Volume per atom and density for crystals with the spinel structure that contain oxygen

Calculations with SevenNet-0 in SevenNet provided the volume per atom and density for the 9 crystals with the spinel structure that contain oxygen in the following table.

```
crystal  volume per atom (Å³)  density (g/cm³)
MnIn2O4                 13.80            5.992
In2FeO4                 13.45            6.163
Fe2CoO4                 11.18            4.977
V2CoO4                  11.18            4.772
Cr2NiO4                 10.87            4.947
ZnGa2O4                 10.81            5.900
MnAl2O4                 10.23            4.009
MgAl2O4                  9.74            3.464
Al2CuO4                  9.71            4.434
```

- At 13.80 Å³, the volume per atom of MnIn2O4 is the largest in the table, while Al2CuO4 has the smallest, 9.71 Å³.
- There is a tendency for the density to be higher where the volume per atom is larger.
- One case against the tendency: V2CoO4, with a larger volume per atom than ZnGa2O4 (11.18 Å³ against 10.81 Å³), has a density of 4.772 g/cm³, which is lower than the 5.900 g/cm³ of ZnGa2O4.
- For reference, the density is the mean atomic mass (in u) divided by the volume per atom (in Å³), times 1.6605 for a result in g/cm³.
- Taking only the 3 crystals that contain aluminium, the mean volume per atom comes to 9.89 Å³. The remaining crystals give 11.88 Å³.